Shear modulus, transverse speed of sound, longitudinal speed of sound and maximum zone-centre phonon frequency without LO shift in crystals of space group Pmmm, calculated values

Values of shear modulus, transverse speed of sound, longitudinal speed of sound and maximum zone-centre phonon frequency without LO shift for 13 crystals of space group Pmmm. They were calculated in UPET with PET-OMAD-S.

| crystal | shear modulus (GPa) | transverse speed of sound (km/s) | longitudinal speed of sound (km/s) | max. phonon at Γ, no LO shift (cm⁻¹) |
|---|---|---|---|---|
| TiSi3O8 | 166.8 | 6.282 | 10.8 | 908.0 |
| Al5Ru | 52.7 | 3.465 | 6.5 | 427.5 |
| ZrTi2VSi4 | 50.5 | 3.183 | 6.4 | 402.6 |
| Ta3Al5 | 85.6 | 3.120 | 5.4 | 356.9 |
| ZrTiSi2 | 49.0 | 3.087 | 6.1 | 366.5 |
| AgIrRu2 | 118.7 | 2.853 | 5.2 | 221.9 |
| CaZn2SbN | 42.7 | 2.699 | 4.7 | 335.0 |
| ZrTaGe2 | 55.6 | 2.371 | 4.7 | 290.9 |
| GaCdPd10As2 | 58.9 | 2.346 | 4.8 | 251.4 |
| TiTaRe2 | 88.3 | 2.328 | 4.7 | 315.5 |
| Ti2CdPb | 40.0 | 2.097 | 4.0 | 217.7 |
| SrCaSbI | 18.4 | 2.018 | 3.5 | 164.3 |
| LiLaGeP2 | 18.8 | 1.940 | 4.2 | 349.6 |

For maximum zone-centre phonon frequency without LO shift, the top value is 908.0 cm⁻¹, for TiSi3O8. The bottom value is 164.3 cm⁻¹, for SrCaSbI. There is a tendency here. Crystals with a higher maximum zone-centre phonon frequency without LO shift usually have a higher longitudinal speed of sound.

An example that breaks the trend is LiLaGeP2, whose maximum zone-centre phonon frequency without LO shift of 349.6 cm⁻¹ is higher than the 221.9 cm⁻¹ of AgIrRu2, but whose longitudinal speed of sound of 4.2 km/s is lower than the 5.2 km/s of AgIrRu2. Mean maximum zone-centre phonon frequency without LO shift: 559.0 cm⁻¹ for the 3 crystals that contain silicon, 293.1 cm⁻¹ for the rest.